The table below lists the mean nearest-neighbour distance and surface energy of 13 films that contain sulfur, all calculated with PET-OMat-S in UPET.

<table>
<tr><th>crystal</th><th>crystal structure</th><th>film</th><th>mean nearest-neighbour distance (Å)</th><th>surface energy (J/m²)</th></tr>
<tr><td>PbS(001)</td><td>rock salt</td><td>18.0 Å</td><td>2.7850</td><td>0.147</td></tr>
<tr><td>HgS(110)</td><td>zinc blende</td><td>10.4 Å</td><td>2.5440</td><td>0.174</td></tr>
<tr><td>CuAgAs2S2(100)</td><td>Pmn2_1</td><td>5.7 Å</td><td>2.2743</td><td>0.267</td></tr>
<tr><td>ZnCdHgS3(010)</td><td>Cm</td><td>8.1 Å</td><td>2.3840</td><td>0.273</td></tr>
<tr><td>ZrSO(100)</td><td>P4/nmm</td><td>3.6 Å</td><td>2.2699</td><td>0.290</td></tr>
<tr><td>InCuSeS(010)</td><td>Cc</td><td>12.1 Å</td><td>2.3690</td><td>0.341</td></tr>
<tr><td>MnCdS2(11-20)</td><td>R3m</td><td>4.1 Å</td><td>2.3787</td><td>0.350</td></tr>
<tr><td>CuSbS2(100)</td><td>Pnma</td><td>9.0 Å</td><td>2.3645</td><td>0.367</td></tr>
<tr><td>SiS2(110)</td><td>I-42d</td><td>11.4 Å</td><td>2.1023</td><td>0.555</td></tr>
<tr><td>CoSbS(001)</td><td>P2_13</td><td>8.8 Å</td><td>2.3040</td><td>0.768</td></tr>
<tr><td>CuAsS(001)</td><td>Pnma</td><td>5.4 Å</td><td>2.1758</td><td>0.856</td></tr>
<tr><td>VS(001)</td><td>Pnma</td><td>8.6 Å</td><td>2.3030</td><td>0.893</td></tr>
<tr><td>Ni3S2(0001)</td><td>R32</td><td>9.3 Å</td><td>2.2204</td><td>1.132</td></tr>
</table>

The smallest mean nearest-neighbour distance is found for SiS2(110) (2.1023 Å), the largest mean nearest-neighbour distance for PbS(001) (2.7850 Å). Moving to entries with a larger mean nearest-neighbour distance, one usually finds that the surface energy is lower. This does not hold for MnCdS2(11-20) compared with CuAgAs2S2(100). With a larger mean nearest-neighbour distance, 2.3787 Å versus 2.2743 Å, MnCdS2(11-20) nonetheless has a higher surface energy, 0.350 J/m² versus 0.267 J/m².